Computed density of states near the Fermi level, mean nearest-neighbour distance and density for a set of crystals of space group P4/mmm

The table below lists the density of states near the Fermi level, mean nearest-neighbour distance and density of 16 crystals of space group P4/mmm, calculated with PBEsol in GPAW 26.7.0. Only the mean atomic mass is taken directly from the formula rather than from the calculations.

| crystal | DOS within 0.2 eV of the Fermi level (states/eV per atom) | mean nearest-neighbour distance (Å) | density (g/cm³) | mean atomic mass (u) |
|---|---|---|---|---|
| LiBi | 0.3 | 3.16 | 7.729 | 108.0 |
| TaVIr2 | 0.9 | 2.66 | 17.598 | 154.1 |
| MgMnO2 | 0.3 | 2.00 | 4.527 | 27.8 |
| TaMoN2 | 0.6 | 2.16 | 12.409 | 76.2 |
| Ni4PtSi5 | 0.3 | 2.46 | 8.097 | 57.0 |
| LaHfN2 | 0.3 | 2.44 | 9.798 | 86.4 |
| MgAg5P | 0.3 | 2.66 | 8.105 | 84.9 |
| CuSnPF | 0.1 | 2.24 | 5.700 | 58.1 |
| CdPtS2 | 0.3 | 2.58 | 8.930 | 92.9 |
| Al2SnPbO6 | 0.2 | 2.00 | 7.567 | 47.6 |
| Ir2SiGe | 0.5 | 2.58 | 14.467 | 121.3 |
| Cd2Hg2SO3 | 0.1 | 2.30 | 9.535 | 88.3 |
| InBi | 0.5 | 3.39 | 9.451 | 161.9 |
| InTlP2 | 0.4 | 2.66 | 7.016 | 95.3 |
| TiAl6Mo | 0.4 | 2.68 | 4.194 | 38.2 |
| PtW | 0.7 | 2.71 | 20.834 | 189.5 |

The data suggest that the mean atomic mass is generally higher in crystals whose density is higher. An exception is TaMoN2: its density (12.409 g/cm³) is higher than that of LiBi (7.729 g/cm³), yet its mean atomic mass (76.2 u) is lower than that of LiBi (108.0 u). Each atom of LiBi occupies more volume than in TaMoN2 (23.2 Å³ against 10.2 Å³). This is the whole reason why LiBi is the less dense of the two despite its heavier atoms, since density is the mean atomic mass divided by the volume per atom. The trend is also broken by MgAg5P relative to InTlP2: despite a higher density (8.105 g/cm³ versus 7.016 g/cm³), MgAg5P shows a mean atomic mass of 84.9 u, which is lower than the 95.3 u of InTlP2. Although the atoms of InTlP2 are heavier, it is the less dense of the two because they take up more room, with a volume per atom of 22.6 Å³ against 17.4 Å³ for MgAg5P. Since density is the mean atomic mass divided by the volume per atom, this accounts for the difference entirely. Although Cd2Hg2SO3 and InBi have nearly the same density (9.535 g/cm³ and 9.451 g/cm³), their mean atomic mass differs markedly (88.3 u and 161.9 u).

Some of the crystals considered here exist only on paper, and calculations of this type cannot show whether all of them can be made.